## Band gap, density of states near the Fermi level and maximum zone-centre phonon frequency without LO shift for a set of crystals of space group Pmc2_1

Below are the band gap, density of states near the Fermi level and maximum zone-centre phonon frequency without LO shift of 9 crystals of space group Pmc2_1. They come from PBEsol calculations in VASP.

| crystal | band gap (eV) | DOS within 0.2 eV of the Fermi level (states/eV per atom) | max. phonon at Γ, no LO shift (cm⁻¹) |
|---|---|---|---|
| TiPdSi2 | 0.00 | 0.432 | 426 |
| AlBSbN | 0.00 | 0.118 | 993 |
| GaNi2As | 0.00 | 0.345 | 284 |
| CoCuSiGe | 0.00 | 0.316 | 384 |
| PtIrSi2 | 0.00 | 0.145 | 446 |
| GaNi2Bi | 0.00 | 0.344 | 237 |
| AlNi2As | 0.00 | 0.347 | 359 |
| InBPN | 0.00 | 0.102 | 894 |
| NiPtSi2 | 0.00 | 0.232 | 409 |

- For maximum zone-centre phonon frequency without LO shift, AlBSbN stands at the top with 993 cm⁻¹. GaNi2Bi stands at the bottom with 237 cm⁻¹.
- A trend links the two properties. When the maximum zone-centre phonon frequency without LO shift is higher, the density of states near the Fermi level is usually lower.
- TiPdSi2 and GaNi2Bi go against this trend. The maximum zone-centre phonon frequency without LO shift of TiPdSi2 is higher (426 cm⁻¹ against 237 cm⁻¹). Yet its density of states near the Fermi level is higher: 0.432 states/eV per atom against 0.344 states/eV per atom.
- The 4 crystals that contain nickel have a mean maximum zone-centre phonon frequency without LO shift of 322 cm⁻¹. The others have a mean of 629 cm⁻¹.